For this exercise, the mean nearest-neighbour distance and formation energy of 18 crystals of space group P4/mmm were calculated with PET-OMAD-S, using UPET 0.3.1, and collected in the table below.

```
crystal     mean nearest-neighbour distance (Å)  formation energy (eV/atom)
Cs2InAuI6                                3.1269                      -0.938
SnPbSe2                                  3.0145                      -0.483
Cs2CuBiBr6                               2.8742                      -1.142
HgPd                                     2.8307                      -0.265
TiTa2Al                                  2.7950                      -0.055
NbAg                                     2.7403                       0.233
Na2ScTlCl6                               2.7041                      -1.509
ScAl2InAs4                               2.6938                      -0.397
Al5W3                                    2.6902                       0.034
TiAlRu2                                  2.6023                      -0.745
Li2Mg3As2S                               2.6012                      -0.770
SrTi2SnS6                                2.5402                      -1.164
Zr4CN3                                   2.2719                      -1.745
ScGaN2                                   2.1794                      -1.055
ScAlN2                                   2.1430                      -1.567
MoSiN2                                   2.1031                      -0.024
ScBN2                                    2.0876                      -0.107
YScB2N4                                  1.8691                       0.042
```

Knowing the mean nearest-neighbour distance of a crystal in this set did not tell us much about its formation energy. With a mean nearest-neighbour distance of 2.7403 Å, NbAg was close to Na2ScTlCl6 at 2.7041 Å. Their formation energies, however, were clearly apart, at 0.233 eV/atom and -1.509 eV/atom. Along the series ScBN2 -0.107 eV/atom, ScAlN2 -1.567 eV/atom, ScGaN2 -1.055 eV/atom, where one element moved down its group, the formation energy showed no steady trend. The highest formation energy in the table belonged to NbAg, at 0.233 eV/atom, while Zr4CN3 had the lowest formation energy, at -1.745 eV/atom.

Whether all of these crystals can actually be made was not settled by the calculations, and some of them exist only on paper.